**Calculated longitudinal speed of sound, elastic constant C13 and elastic constant C12 for crystals of space group P4/mmm**

Calculations with MACE-MPA-0+D3(BJ) in MACE 0.3.16 were carried out for 13 crystals of space group P4/mmm. The table lists the resulting longitudinal speed of sound, elastic constant C13 and elastic constant C12.

```json
[
  {"crystal": "NaLaHf2O6", "longitudinal speed of sound (km/s)": 6.2, "C13 (GPa)": 112, "C12 (GPa)": 80.79},
  {"crystal": "Ba2InSbO6", "longitudinal speed of sound (km/s)": 5.7, "C13 (GPa)": 61, "C12 (GPa)": 73.23},
  {"crystal": "Ca2ZrPbO6", "longitudinal speed of sound (km/s)": 6.6, "C13 (GPa)": 72, "C12 (GPa)": 132.54},
  {"crystal": "HfAl2PbO6", "longitudinal speed of sound (km/s)": 6.1, "C13 (GPa)": 108, "C12 (GPa)": 140.22},
  {"crystal": "BaSrTeO", "longitudinal speed of sound (km/s)": 4.0, "C13 (GPa)": 10, "C12 (GPa)": 33.57},
  {"crystal": "Ba2YBiO6", "longitudinal speed of sound (km/s)": 5.4, "C13 (GPa)": 50, "C12 (GPa)": 95.87},
  {"crystal": "NaLaTi2O6", "longitudinal speed of sound (km/s)": 8.1, "C13 (GPa)": 132, "C12 (GPa)": 101.63},
  {"crystal": "SrCaPCl", "longitudinal speed of sound (km/s)": 5.4, "C13 (GPa)": 16, "C12 (GPa)": 30.59},
  {"crystal": "BaSrSO", "longitudinal speed of sound (km/s)": 4.6, "C13 (GPa)": 20, "C12 (GPa)": 48.47},
  {"crystal": "BaSrSeO", "longitudinal speed of sound (km/s)": 4.2, "C13 (GPa)": 15, "C12 (GPa)": 42.14},
  {"crystal": "Sr2HfTiO6", "longitudinal speed of sound (km/s)": 7.0, "C13 (GPa)": 90, "C12 (GPa)": 120.68},
  {"crystal": "NaAgCl2", "longitudinal speed of sound (km/s)": 3.7, "C13 (GPa)": 22, "C12 (GPa)": 34.04},
  {"crystal": "Na2TaNbO6", "longitudinal speed of sound (km/s)": 7.7, "C13 (GPa)": 76, "C12 (GPa)": 76.96}
]
```

The highest longitudinal speed of sound in the table belonged to NaLaTi2O6, at 8.1 km/s, and the lowest to NaAgCl2, at 3.7 km/s. As a rule, where the elastic constant C13 was higher, the longitudinal speed of sound was higher too. The trend did not hold for NaLaHf2O6 compared with Na2TaNbO6. Although NaLaHf2O6 had the higher elastic constant C13 (112 GPa versus 76 GPa), its longitudinal speed of sound (6.2 km/s) was lower than that of Na2TaNbO6 (7.7 km/s).